# Calculated density, band gap and lattice parameter a of crystals of space group R3c

In this section I turn to 6 crystals of space group R3c. Their density, band gap and lattice parameter a, as listed below, come from calculations with AM05 that I carried out in VASP 6.6.1.

```json
[
  {"crystal": "AlGaO3", "density (g/cm³)": 5.3, "band gap (eV)": 3.96, "a (Å)": 4.8887},
  {"crystal": "ScAlO3", "density (g/cm³)": 4.1, "band gap (eV)": 4.71, "a (Å)": 5.0708},
  {"crystal": "AlInO3", "density (g/cm³)": 6.2, "band gap (eV)": 2.47, "a (Å)": 5.1504},
  {"crystal": "LiTaO3", "density (g/cm³)": 7.4, "band gap (eV)": 3.70, "a (Å)": 5.1615},
  {"crystal": "AlBiO3", "density (g/cm³)": 8.5, "band gap (eV)": 2.87, "a (Å)": 5.3659},
  {"crystal": "ScBiO3", "density (g/cm³)": 7.4, "band gap (eV)": 3.16, "a (Å)": 5.7280}
]
```

I find that lattice parameter a and density tend to rise together: where the lattice parameter a is larger, the density is usually higher as well. I note an exception in ScAlO3 and AlGaO3. Although ScAlO3 has a larger lattice parameter a (5.0708 Å) than AlGaO3 (4.8887 Å), its density of 4.1 g/cm³ is lower than the 5.3 g/cm³ found for AlGaO3. Of the crystals in the table, ScBiO3 has the largest lattice parameter a, 5.7280 Å, and AlGaO3 the smallest, 4.8887 Å.